Calculated effective electron mass and minimum direct gap for crystals of four elements

Below you will find effective electron mass and minimum direct gap of 13 crystals of four elements. The numbers come from MS2 calculations run in VASP 6.6.1.

| crystal | structure | electron mass (mₑ) | minimum direct gap (eV) |
|---|---|---|---|
| K3NaSe2O6 | P-3 | 1.3 | 4.97 |
| LaYH6O6 | P-6 | 0.6 | 4.06 |
| BaCaZr2O6 | I-42m | 1.0 | 4.04 |
| CaGeSn2O6 | P4/mmm | 0.3 | 2.72 |
| Li2TaNbO6 | P4/m | 0.5 | 2.59 |
| MgGaInO4 | R3m | 0.2 | 2.55 |
| Ba2ZrPbO6 | I4/m | 0.4 | 2.42 |
| BaSn2PbO6 | P4/mmm | 0.2 | 2.42 |
| Sc3AlInN5 | Cm | 0.5 | 1.81 |
| NbPb2BiO6 | Pmm2 | 0.6 | 1.69 |
| Cd5Te2Se2S | Imm2 | 0.1 | 0.81 |
| Cd4TeSeS2 | Cm | 0.1 | 0.78 |
| Mg3CdTe2Se2 | Pmmm | 0.2 | 0.59 |

Taking the 3 crystals that contain cadmium as one group, their mean effective electron mass is 0.1 mₑ, while the rest of the table averages 0.6 mₑ. In most cases a larger minimum direct gap goes along with a larger effective electron mass. CaGeSn2O6 and NbPb2BiO6 are a case where it does not hold. CaGeSn2O6 has 2.72 eV for minimum direct gap and NbPb2BiO6 has 1.69 eV, yet the effective electron mass of CaGeSn2O6 is smaller, at 0.3 mₑ against 0.6 mₑ.